For 15 crystals of space group Pm-3m, the Debye temperature, elastic constant C44, elastic constant C11 and mean nearest-neighbour distance were calculated with PET-OMat-S. The calculations were done in UPET. The table shows the results.

```
crystal  elastic Debye temperature (K)  C44 (GPa)  C11 (GPa)  mean nearest-neighbour distance (Å)
K3SeF                           255.86      11.19      48.85                               2.8017
Ge4SeS3                         321.61      19.48     147.53                               2.7529
YB6                             660.37      25.45     432.75                               1.8275
Mg3InC                          393.86      37.04     106.82                               2.4360
Ca3SiN                          473.35      38.58     110.29                               2.6022
Ni3AgC                          400.65      47.71     316.97                               2.0698
Mn3GaC                          495.27      62.53     318.92                               2.0588
Cr3GaN                          505.70      64.04     353.38                               2.0718
Sc3SnC                          507.74      73.96     220.00                               2.4552
InFe3C                          486.27      82.10     288.17                               2.0850
Hf3InN4                         445.77      92.56     434.43                               2.2945
Zr3TiN4                         642.22     103.05     484.43                               2.2644
ZrHf3N4                         485.75     103.10     513.26                               2.2745
AlFe3C                          674.56     107.67     449.46                               2.0221
ZrRu3C                          560.40     158.79     474.79                               2.2146
```

Of all crystals in the table, K3SeF has the largest mean nearest-neighbour distance, at 2.8017 Å. YB6 has the smallest mean nearest-neighbour distance, at 1.8275 Å. When the Debye temperature is higher, the mean nearest-neighbour distance is usually smaller. Comparing Sc3SnC and Ni3AgC shows an exception. The Debye temperature is higher for Sc3SnC (507.74 K) than for Ni3AgC (400.65 K). The mean nearest-neighbour distance, however, is larger for Sc3SnC (2.4552 Å) than for Ni3AgC (2.0698 Å). Zr3TiN4 and Mn3GaC are another exception. Zr3TiN4 has the higher Debye temperature, with 642.22 K against 495.27 K. Still, its mean nearest-neighbour distance of 2.2644 Å is larger than the 2.0588 Å of Mn3GaC.